Elastic constant C11 and formation energy of crystals that contain aluminium

Calculated with PET-MAD-S 1.6 in UPET: elastic constant C11 and formation energy of 8 crystals that contain aluminium. Mean atomic masses come from the formulas, not from the calculations.

| crystal | C11 (GPa) | formation energy (eV/atom) | mean atomic mass (u) |
|---|---|---|---|
| Al3B3PN5 (P3m1) | 405.6 | -0.8210 | 17.9 |
| AlCd (Fd-3m) | 52.2 | 0.2400 | 69.7 |
| AlGaIn4Sb2As4 (P3m1) | 93.0 | -0.3468 | 91.6 |
| Al4SnC2 (R3m) | 192.0 | 0.0500 | 35.8 |
| CaAl4PbTe8 (P422) | 36.3 | -0.7455 | 98.3 |
| Ti3Al2W3C4 (P-3m1) | 318.1 | -0.5324 | 66.4 |
| AlCuRu2 (Heusler) | 364.4 | -0.0607 | 73.2 |
| Al3In3Sb5P (P3m1) | 83.4 | -0.2301 | 88.8 |

Mean atomic mass and elastic constant C11 tend to move in opposite directions. A higher mean atomic mass usually comes with a lower elastic constant C11. The tendency does not always hold. For AlGaIn4Sb2As4, the mean atomic mass is higher than for AlCd (91.6 u against 69.7 u), and still its elastic constant C11 is higher (93.0 GPa against 52.2 GPa). The elastic constant C11 ranges from 36.3 GPa for CaAl4PbTe8 to 405.6 GPa for Al3B3PN5.